**Lattice parameter a and density of states near the Fermi level of crystals with the cubic perovskite structure**

Using optB88-vdW in SIESTA, the lattice parameter a and density of states near the Fermi level were calculated for 9 crystals with the cubic perovskite structure, and the results are tabulated below. Unlike the other columns, the mean atomic mass comes from the formula alone.

| crystal | a (Å) | mean atomic mass (u) | DOS within 0.2 eV of the Fermi level (states/eV per atom) |
|---|---|---|---|
| KCuCl3 | 4.86 | 42 | 0.34 |
| CaTaO3 | 4.01 | 54 | 0.24 |
| SrTaO3 | 4.05 | 63 | 0.23 |
| BaTaO3 | 4.12 | 73 | 0.24 |
| TaPbO3 | 4.08 | 87 | 0.43 |
| KHgBr3 | 5.57 | 96 | 0.16 |
| RbHgBr3 | 5.58 | 105 | 0.16 |
| CsHgBr3 | 5.61 | 115 | 0.17 |
| TlHgBr3 | 5.56 | 129 | 0.15 |

CsHgBr3 has the largest lattice parameter a (5.61 Å), while CaTaO3 has the smallest lattice parameter a (4.01 Å). As a tendency, a higher mean atomic mass goes with a larger lattice parameter a. SrTaO3 and KCuCl3 run against this: SrTaO3 has the higher mean atomic mass (63 u against 42 u), yet its lattice parameter a is smaller, 4.05 Å against 4.86 Å. A further exception is TlHgBr3 against RbHgBr3. TlHgBr3 has the higher mean atomic mass (129 u against 105 u), yet its lattice parameter a, at 5.56 Å, is smaller than the 5.58 Å of RbHgBr3. The lattice parameter a climbs steadily down the group: CaTaO3 4.01 Å, SrTaO3 4.05 Å, BaTaO3 4.12 Å.